This memo reports maximum zone-centre phonon frequency without LO shift and Young's modulus for 14 crystals of space group Cmmm that contain oxygen. All values come from PBEsol calculations in the unnamed plane-wave code.

| crystal | max. phonon at Γ, no LO shift (cm⁻¹) | Young's modulus (GPa) |
|---|---|---|
| NbWO4 | 696 | 326.75 |
| RuWO4 | 771 | 307.78 |
| TaMoO4 | 710 | 298.56 |
| GeSnO4 | 774 | 271.03 |
| TaNbO4 | 678 | 270.89 |
| Ba2CaTi3O9 | 773 | 262.56 |
| Mg3ZnO4 | 553 | 260.70 |
| TaNb3O8 | 676 | 260.65 |
| TiSnO4 | 761 | 259.01 |
| LuWO4 | 790 | 202.15 |
| YWO4 | 795 | 191.52 |
| TaSbO5 | 1025 | 148.56 |
| BiVO4 | 682 | 146.32 |
| La4TeSO4 | 535 | 78.91 |

At 1025 cm⁻¹, the maximum zone-centre phonon frequency without LO shift of TaSbO5 is the highest in the set. La4TeSO4 has the lowest, 535 cm⁻¹. In this set the Young's modulus does not follow the maximum zone-centre phonon frequency without LO shift in any clear way. With a maximum zone-centre phonon frequency without LO shift of 676 cm⁻¹ for TaNb3O8 and 682 cm⁻¹ for BiVO4, the two match closely, yet their Young's moduli differ clearly: 260.65 GPa against 146.32 GPa.